## Calculated minimum direct gaps for crystals of space group P3m1

This table holds calculated minimum direct gaps for 13 crystals of space group P3m1. The calculations used revTPSS and were run in VASP 6.6.1. For the structures, I used the result of a relaxation with PBE done before these runs. The mean atomic mass is fixed by the formula of each crystal, so it is not an output of the calculations.

| crystal | minimum direct gap (eV) | mean atomic mass (u) |
|---|---|---|
| Ga2InB3N6 | 0.382 | 30.9 |
| Al3As2P | 2.218 | 43.6 |
| Mg3ZnO4 | 2.023 | 25.3 |
| Si5Ge | 1.423 | 35.5 |
| ScGa2B3N6 | 2.308 | 25.1 |
| AlInBN3 | 0.790 | 32.4 |
| AlIn2AsP2 | 0.650 | 65.6 |
| ScAlBN3 | 2.178 | 20.8 |
| InAlN2 | 0.185 | 42.5 |
| SiC | 2.756 | 20.0 |
| AlGaBN3 | 3.083 | 24.9 |
| Al2GaBN4 | 3.244 | 23.8 |
| AlGa2B3N6 | 2.567 | 23.6 |

Where the mean atomic mass is higher, the minimum direct gap is mostly smaller. An exception to this is Al3As2P. Its mean atomic mass (43.6 u) is higher than that of Ga2InB3N6 (30.9 u), yet its minimum direct gap (2.218 eV) is larger than the 0.382 eV of Ga2InB3N6. Averaged over the 4 crystals that contain indium, the minimum direct gap is 0.502 eV. For the rest it is 2.422 eV.